Results for point defects in crystals that contain yttrium: distance to the site's neighbours and change in volume per atom

Runs in VASP with PBEsol gave the distance to the site's neighbours and change in volume per atom of the 17 point defects in crystals that contain yttrium listed in the table.

| crystal | crystal structure | defect | mean distance to neighbours (Å) | change in volume (%) |
|---|---|---|---|---|
| Y2CdSe4 | I4_1/amd | As-doped, cell of 28 atoms | 2.78 | −0.1 |
| GdYPt2Bi2 | R3m | Zr-doped, cell of 24 atoms | 2.75 | −0.5 |
| NaLiY2S4 | C2/m | 12.5% Hf | 2.57 | −2.1 |
| YScN2 | P4/mmm | S-doped, cell of 32 atoms | 2.51 | 2.7 |
| YH3O3 | P6_3 | Ca-doped, cell of 28 atoms | 2.50 | 0.6 |
| YGa3N4 | P3m1 | 6.25% Ge | 2.49 | 3.3 |
| YSc3AlN5 | Imm2 | 20% C | 2.31 | 1.5 |
| Y2Sc3N5 | I4/mmm | 10% O | 2.30 | −0.6 |
| YRu3B2 | P6/mmm | 25% P | 2.27 | 4.9 |
| YSc4N5 | C2/m | Sn-doped, cell of 30 atoms | 2.27 | 0.2 |
| YGa4InN6 | Cm | 16.7% C | 2.19 | 1.4 |
| YSc2In2N5 | R3m | 16.7% Ti | 2.16 | −0.9 |
| YScAlN3 | P3m1 | Ge-doped, cell of 24 atoms | 2.13 | −0.1 |
| YGa3In2N6 | P3m1 | 5.56% C | 2.08 | 0.5 |
| Ba2YCu3O7 | Pmmm | 7.14% N | 1.86 | 0.1 |
| YZnGaO4 | R3m | Al-doped, cell of 28 atoms | 1.85 | −0.1 |
| Y2Si2O7 | C2/m | Ga-doped, cell of 33 atoms | 1.82 | 2.4 |

Of the crystals in the table, YRu3B2 with 25% P had the largest change in volume per atom (4.9 %) and NaLiY2S4 with 12.5% Hf the smallest change in volume per atom (−2.1 %). Comparing the change in volume per atom with the distance to the site's neighbours gave no clear pattern for this set.